Calculations with PBE0@PBE in GPAW have now been completed for 10 crystals of space group R-3, and the table presents the resulting band gaps. All calculations start from structures that had previously been relaxed with r2SCAN. The mean atomic mass listed in the table is not a result of the calculations but follows directly from the chemical formula.

| crystal | mean atomic mass (u) | band gap (eV) |
|---|---|---|
| Mg6WTeO12 | 32 | 6.030 |
| CdSnO3 | 56 | 3.415 |
| LaPb2BiO6 | 86 | 3.533 |
| Mg6TeSeO12 | 27 | 5.422 |
| Sr2TaBiO6 | 66 | 4.248 |
| Ba3WO6 | 69 | 5.444 |
| InTlB2O6 | 44 | 3.928 |
| NaBiF6 | 43 | 6.066 |
| CaMg3Te8 | 94 | 2.692 |
| Na3YCl6 | 37 | 7.761 |

At the upper end of the range, Na3YCl6 reaches a band gap of 7.761 eV. At the lower end stands CaMg3Te8, with 2.692 eV. The table shows a tendency for the band gap to decrease as the mean atomic mass increases, though not without exceptions. One departure from the trend concerns Ba3WO6 and InTlB2O6. With a mean atomic mass of 69 u, Ba3WO6 lies above InTlB2O6 at 44 u, but its band gap, 5.444 eV, is larger than that of InTlB2O6, 3.928 eV.